Density and minimum direct gap for a set of crystals of space group Fm-3m

Calculations with LDA in GPAW give the density and minimum direct gap of the 13 crystals of space group Fm-3m listed here.

| crystal | density (g/cm³) | minimum direct gap (eV) |
|---|---|---|
| Cs2InBiF6 | 5.58 | 1.4 |
| Cs2AgSbCl6 | 4.21 | 2.2 |
| Ca2ZrSnO6 | 4.98 | 4.0 |
| K2SnCl6 | 3.05 | 2.1 |
| Li3Bi | 5.41 | 1.4 |
| Ba2ScTaO6 | 7.39 | 3.0 |
| Ba2TaAsO6 | 7.57 | 2.2 |
| BaCaTi2O6 | 5.23 | 1.8 |
| ZrTiPb2O6 | 8.51 | 2.4 |
| BaTi2PbO6 | 7.40 | 1.9 |
| Cs2SnCl6 | 3.99 | 2.3 |
| Ba2FeI6 | 6.17 | 0.4 |
| ZrSnPb2O6 | 8.95 | 2.5 |

- Knowing the minimum direct gap of a crystal in this table says little about its density.
- A mean density of 3.75 g/cm³ is found for the 3 crystals that contain chlorine, against 6.72 g/cm³ for all other entries.
- Of the crystals in the table, ZrSnPb2O6 has the highest density at 8.95 g/cm³, and K2SnCl6 has the lowest, at 3.05 g/cm³.